# Log entry: longitudinal speed of sound, Young's modulus, density and formation energy of crystals of space group Pmn2_1

Calculated values, PET-OMAD-S in UPET 0.3.1: longitudinal speed of sound, Young's modulus, density and formation energy for 11 crystals of space group Pmn2_1, one row per crystal.

\begin{tabular}{lrrrr}
\hline
crystal & longitudinal speed of sound (km/s) & Young's modulus (GPa) & density (g/cm³) & formation energy (eV/atom) \\
\hline
GaInTeS & 3.07 & 46 & 5.65 & -0.3688 \\
MgPb2S3 & 3.37 & 55 & 6.18 & -0.8066 \\
ZnHgSe2 & 3.42 & 52 & 6.95 & -0.4255 \\
Cu2BiSbS4 & 3.93 & 66 & 5.92 & -0.3122 \\
Cu2AgSn & 3.95 & 88 & 9.60 & 0.0213 \\
CdAg2SnS4 & 3.96 & 43 & 5.02 & -0.3522 \\
RuTeSe & 4.90 & 156 & 8.38 & -0.3623 \\
PdPtSi2 & 5.06 & 171 & 10.10 & -0.6897 \\
VWC & 6.24 & 361 & 11.92 & -0.3576 \\
Hf2TiNbN4 & 6.43 & 360 & 10.80 & -1.7470 \\
B2PN & 11.96 & 429 & 3.24 & -0.4315 \\
\hline
\end{tabular}

Crystals with a higher Young's modulus mostly have a higher longitudinal speed of sound as well, though not in every case. I note MgPb2S3 as an exception. Against CdAg2SnS4, it has the higher Young's modulus (55 GPa against 43 GPa), while its longitudinal speed of sound is lower (3.37 km/s against 3.96 km/s).

Of all rows, B2PN shows the highest longitudinal speed of sound, at 11.96 km/s. The lowest longitudinal speed of sound belongs to GaInTeS, at 3.07 km/s. Taking only the 4 crystals that contain sulfur, I get a mean longitudinal speed of sound of 3.58 km/s. The others give 5.99 km/s.